Crystals with the cubic perovskite structure that contain hydrogen and their transverse speed of sound, density, formation energy and lattice parameter a

PET-OMat-S calculations performed in UPET 0.3.1 provide the transverse speed of sound, density, formation energy and lattice parameter a of the 6 crystals with the cubic perovskite structure that contain hydrogen collected here.

```
crystal  transverse speed of sound (km/s)  density (g/cm³)  formation energy (eV/atom)  a (Å)
KNbH3                               3.377              3.4                       0.139  4.057
KCuH3                               3.461              3.4                       0.027  3.724
KVH3                                3.633              2.6                      -0.025  3.923
KTiH3                               3.441              2.3                      -0.070  4.009
SrAuH3                              1.751              7.7                      -0.308  3.965
SrCuH3                              2.915              4.8                      -0.320  3.763
```

With 3.633 km/s, KVH3 has the highest transverse speed of sound of all entries, whereas the transverse speed of sound of SrAuH3, 1.751 km/s, is the lowest. Transverse speed of sound and density are negatively correlated in this set: crystals whose transverse speed of sound is higher mostly have a lower density. KCuH3 and KTiH3 run counter to this tendency. With 3.461 km/s, KCuH3 has a higher transverse speed of sound than KTiH3 with 3.441 km/s, but a higher density: 3.4 g/cm³ compared with 2.3 g/cm³.